For 9 point defects in crystals that contain silver we compute the distance to the site's neighbours and change in volume per atom with PET-OMat-S in UPET. The table gives the values.

```json
[
  {"crystal": "AlCd2AgTe4", "crystal structure": "Amm2", "defect": "25% Fe", "mean distance to neighbours (Å)": 2.67, "change in volume (%)": -3.084},
  {"crystal": "EuAg4Sb2", "crystal structure": "R-3m", "defect": "25% Au", "mean distance to neighbours (Å)": 2.91, "change in volume (%)": -0.178},
  {"crystal": "Ag2O3", "crystal structure": "Fdd2", "defect": "8.33% In", "mean distance to neighbours (Å)": 2.18, "change in volume (%)": 0.404},
  {"crystal": "Zn2Ag", "crystal structure": "P6_3/mmc", "defect": "4.17% Ga", "mean distance to neighbours (Å)": 2.61, "change in volume (%)": 0.477},
  {"crystal": "Al2CoAg", "crystal structure": "P4/mmm", "defect": "12.5% Ge, −2.4% biaxial strain in the (001) plane", "mean distance to neighbours (Å)": 2.44, "change in volume (%)": 1.551},
  {"crystal": "CaAgPO4", "crystal structure": "Cmcm", "defect": "Hg-doped, cell of 28 atoms", "mean distance to neighbours (Å)": 2.63, "change in volume (%)": 2.055},
  {"crystal": "GaAgO2", "crystal structure": "R-3m", "defect": "25% Hg", "mean distance to neighbours (Å)": 2.25, "change in volume (%)": 2.420},
  {"crystal": "Cu2AgPS4", "crystal structure": "Pmn2_1", "defect": "Pb-doped, cell of 32 atoms", "mean distance to neighbours (Å)": 2.81, "change in volume (%)": 4.455},
  {"crystal": "Co2Ag", "crystal structure": "CdI2 type", "defect": "25% Au", "mean distance to neighbours (Å)": 2.81, "change in volume (%)": 9.888}
]
```

We find no clear connection between the change in volume per atom and the distance to the site's neighbours here. Among the crystals, EuAg4Sb2 with 25% Au reaches the largest distance to the site's neighbours with 2.91 Å, while Ag2O3 with 8.33% In shows the smallest distance to the site's neighbours with 2.18 Å.